**Calculated volume per atom, density and formation energy for a set of crystals that contain tantalum**

Tabulated are calculated volume per atom, density and formation energy (MACE-MPA-0, MACE 0.3.16) for 9 crystals that contain tantalum.

| crystal | structure | volume per atom (Å³) | density (g/cm³) | formation energy (eV/atom) |
|---|---|---|---|---|
| Zr2TaNbO8 | P-4m2 | 11.231 | 7.2 | -2.9918 |
| Ta4Sb3AsO16 | P2 | 14.146 | 6.9 | -2.3939 |
| TaPb2SbO6 | P4/mmm | 14.842 | 9.1 | -1.7761 |
| Zr2Ta5C7 | C2/m | 11.631 | 11.9 | -0.7516 |
| TiTaSiC | R3m | 13.530 | 8.3 | -0.6147 |
| ZrTa3WC5 | Cm | 11.351 | 12.8 | -0.5753 |
| Ta2Cr3CN4 | P3m1 | 9.552 | 10.2 | -0.4974 |
| Ta2Co9W | R-3m | 12.003 | 12.4 | -0.1811 |
| TaW | C2/m | 17.073 | 17.7 | -0.0721 |

The formation energy is highest for TaW, at -0.0721 eV/atom, and lowest for Zr2TaNbO8, at -2.9918 eV/atom. A higher formation energy tends to go with a higher density. Ta4Sb3AsO16 and Zr2TaNbO8 run against this trend. The formation energy of Ta4Sb3AsO16 is higher (-2.3939 eV/atom against -2.9918 eV/atom), but its density is lower (6.9 g/cm³ against 7.2 g/cm³). The mean formation energy is -2.3873 eV/atom for the 3 crystals that contain oxygen and -0.4487 eV/atom for all others.